# Width of the top valence band and volume per atom across crystals of two elements

This brief covers 13 crystals of two elements. The width of the top valence band and volume per atom in the table come from my PBE calculations in the unnamed code.

```
crystal              top valence band width (eV)  volume per atom (Å³)
CsI (CsCl type)                              1.1                  50.8
BaF2 (fluorite)                              0.2                  20.3
ZnS (P4_2/mnm)                               1.4                  21.2
ZnO (Pm-3n)                                  1.0                  15.1
CaSe (rock salt)                             1.6                  26.4
ScCl3 (ReO3 type)                            0.7                  31.0
MgSe (rock salt)                             2.5                  20.9
InP (Pm-3n)                                  1.2                  32.9
SiC (P6_3mc)                                 2.4                  10.5
FeS2 (Pa-3)                                  0.4                  13.2
Mg3Sb2 (P-3m1)                               2.5                  26.6
CdS (wurtzite)                               1.6                  26.0
Li2S (antifluorite)                          1.7                  15.5
```

With volumes per atom of 21.2 Å³ and 20.9 Å³, ZnS and MgSe are almost alike. Their widths of the top valence band, 1.4 eV and 2.5 eV, are not. Sorting by volume per atom does not bring the width of the top valence band into any recognisable order.